The table below collects the ionisation energy, minimum direct gap and electron affinity for 11 films that contain silicon. Every value comes from a PBE0@PBE calculation carried out in GPAW. The crystal structures used here had already been relaxed with PBEsol before these calculations were run.

| crystal | crystal structure | film | ionisation energy (eV) | minimum direct gap (eV) | electron affinity (eV) |
|---|---|---|---|---|---|
| SiC(10-10) | wurtzite | 5.3 Å, H-capped | 6.06 | 5.3 | 0.95 |
| Ca4SiGe(101) | P4/mmm | 12.3 Å | 3.44 | 1.9 | 1.59 |
| MgSiN2(010) | Pna2_1 | 9.7 Å | 6.81 | 5.2 | 1.85 |
| HfSiO4(110) | I4_1/amd | 9.3 Å | 9.57 | 7.1 | 2.51 |
| Si2N2O(010) | Cmc2_1 | 8.3 Å | 7.87 | 5.3 | 2.64 |
| SiGeN2O(100) | – | 10 Å, N at the surface | 8.13 | 5.3 | 2.99 |
| SiGe(010) | Ama2 | 11.1 Å, H-capped | 5.46 | 2.4 | 3.08 |
| SiO2(001) | – | 9 Å, O at the surface | 9.87 | 6.4 | 3.54 |
| SiTe2(110) | I-42d | 6.7 Å | 5.85 | 2.4 | 3.59 |
| SnSiO4(010) | Cmmm | 9.7 Å | 8.69 | 3.9 | 4.89 |
| SiGeO4(100) | Pmn2_1 | 7.0 Å | 8.73 | 3.7 | 5.08 |

As a rule, though not without exceptions, the crystals whose minimum direct gap is larger are also those whose ionisation energy is higher. One departure from this trend is SiC(10-10): its minimum direct gap of 5.3 eV is larger than that of SiGeO4(100) (3.7 eV), yet its ionisation energy, 6.06 eV, is lower than the 8.73 eV of SiGeO4(100).